### Point defects in crystals that contain fluorine: maximum atomic spin moment and maximum gap near the Fermi level

We calculated the maximum atomic spin moment and maximum gap near the Fermi level of 8 point defects in crystals that contain fluorine with HSE06, using VASP, and collected the results in the table. The structures themselves were relaxed with PBEsol, not with the method used for the values.

| crystal | crystal structure | defect | max. spin moment of an atom (μB) | max. gap near the Fermi level (eV) |
|---|---|---|---|---|
| NaCoF4 | Cmmm | 25% O | 2.037 | 2.934 |
| CsAs4F13 | I-4 | S-doped, cell of 36 atoms | 0.336 | 3.021 |
| AlTlF4 | P4/mmm | 12.5% O | 0.658 | 3.039 |
| ZnF2 | P4_2/mnm | F interstitial, cell of 25 atoms | 0.464 | 3.146 |
| Cs2LiGaH4F2 | C2/m | Ti-doped, cell of 40 atoms | 0.834 | 3.627 |
| LuSc2F9 | Cmmm | F vacancy (site 3 of 4), cell of 23 atoms | 0.196 | 6.728 |
| LiNbF6 | R-3 | Li vacancy, cell of 31 atoms | 0.101 | 6.733 |
| Mg3CdF8 | Cmcm | Na-doped, cell of 24 atoms | 0.179 | 6.803 |

Compare the maximum atomic spin moment and maximum gap near the Fermi level columns: a larger maximum atomic spin moment tends to go with a smaller maximum gap near the Fermi level. An exception is Ti-doped Cs2LiGaH4F2: its maximum atomic spin moment is larger than that of S-doped CsAs4F13 (0.834 μB against 0.336 μB), yet its maximum gap near the Fermi level is larger (3.627 eV against 3.021 eV). The largest maximum atomic spin moment in the table belongs to NaCoF4 with 25% O (2.037 μB), the smallest to the Li vacancy in LiNbF6 (0.101 μB).